Below are the band gaps of 18 crystals of four elements. They come from mBJ calculations in VASP 6.6.1. All geometries had been optimized with LDA before this work. The mean atomic mass follows directly from the composition. It is not computed.

```
crystal     structure  band gap (eV)  mean atomic mass (u)
Cd2Sn2Se3S        R3m          0.441                    91
Cs2Cd3SN2      P6/mmm          0.978                    83
Hf3GeSn4N8         Pm          1.663                    75
AlGa6InAs8      I-42m          1.701                    72
InPb2SbO6      P4/mmm          1.939                    75
TiSnPb2O6      P4/mmm          2.384                    68
Si3GeSe4S4         P1          2.432                    50
Sc3AlIn2N6       C2/m          2.570                    40
TiSnPb2O6        I4/m          2.953                    68
SiGeSn2O8        C2/m          3.361                    39
Ba2ZrTiO6       Fm-3m          3.414                    51
BaCaSn2O6      P4/mmm          3.442                    51
Sr2HfTiO6        I4/m          3.926                    50
Mg4CdNiO6        P2/m          4.581                    30
Hf2TiSiO8       I-4m2          4.957                    47
BaSrHf2O6        Amm2          5.216                    68
CaCdSi2O6        C2/c          5.874                    30
LuAl2GaO6          R3          6.221                    39
```

LuAl2GaO6 has the largest band gap, 6.221 eV. Cd2Sn2Se3S has the smallest band gap, 0.441 eV. In most cases, a higher mean atomic mass goes with a smaller band gap. BaSrHf2O6 and Sc3AlIn2N6 go against this trend. The mean atomic mass of BaSrHf2O6 is higher (68 u against 40 u). Yet its band gap is larger: 5.216 eV against 2.570 eV. On average, the band gap is 4.022 eV for the 12 crystals that contain oxygen. For the rest, it is 1.631 eV.